Formation energy and band gap of crystals that contain oxygen

The formation energy and band gap of 8 crystals that contain oxygen in this table come from LDA calculations in VASP 6.6.1.

```
crystal,formation energy (eV/atom),band gap (eV)
AlInO3 (cubic perovskite),-2.248,0.0
Ru2SnPbO6 (P4/mmm),-1.240,0.0
GaCo2CuO4 (C2/m),-1.228,0.0
CrAg3BrO4 (P4/nmm),-1.083,0.7
ReMoO6 (P4/mnc),-2.118,0.0
AlGaO3 (Cm),-2.833,3.4
HfTa2NbO8 (Cmm2),-3.179,0.0
Si2SnO6 (C222),-2.583,3.3
```

Of all crystals here, CrAg3BrO4 has the highest formation energy and HfTa2NbO8 the lowest. Sorting by the band gap leaves the formation energy without a clear pattern.

Measured band gaps are usually larger than those calculated with LDA.